**Crystals that contain copper: density of states near the Fermi level and basal-plane product of resistivity and mean free path**

The table covers 9 crystals that contain copper. Their density of states near the Fermi level and basal-plane product of resistivity and mean free path were not measured but calculated, using r2SCAN as implemented in the unnamed plane-wave code.

```
crystal            DOS within 0.2 eV of the Fermi level (states/eV per atom)  basal-plane product of resistivity and mean free path (×10⁻¹⁶ Ω m²)
Al4CuW (I4/mmm)                                                          0.1                                                               28.910
Al4CuMo (I4/mmm)                                                         0.1                                                               28.661
AlCuPt2 (I4/mmm)                                                         0.2                                                               14.199
AlCuPd2 (I4/mmm)                                                         0.2                                                               14.153
TiAl4Cu (I4/mmm)                                                         0.8                                                               13.235
Al3Cu2Rh (P4/mmm)                                                        0.3                                                               12.801
Ti3Cu2Mo (P-3m1)                                                         1.1                                                               10.671
InCu5 (P-62m)                                                            0.3                                                                9.318
CuPd (R-3m)                                                              0.4                                                                7.294
```

Where the basal-plane product of resistivity and mean free path was larger, the density of states near the Fermi level was mostly lower. TiAl4Cu and InCu5 did not fit this. The basal-plane product of resistivity and mean free path of TiAl4Cu was larger (13.235 ×10⁻¹⁶ Ω m² against 9.318 ×10⁻¹⁶ Ω m²), but its density of states near the Fermi level, 0.8 states/eV per atom, was higher than the 0.3 states/eV per atom of InCu5. Ti3Cu2Mo compared with CuPd is an exception too. Although the basal-plane product of resistivity and mean free path of Ti3Cu2Mo is larger (10.671 ×10⁻¹⁶ Ω m² against 7.294 ×10⁻¹⁶ Ω m²), its density of states near the Fermi level is higher: 1.1 states/eV per atom against 0.4 states/eV per atom. The basal-plane product of resistivity and mean free path ranged from 7.294 ×10⁻¹⁶ Ω m² for CuPd to 28.910 ×10⁻¹⁶ Ω m² for Al4CuW. The 6 crystals that contain aluminium averaged 18.660 ×10⁻¹⁶ Ω m² in basal-plane product of resistivity and mean free path, while all other crystals averaged 9.094 ×10⁻¹⁶ Ω m².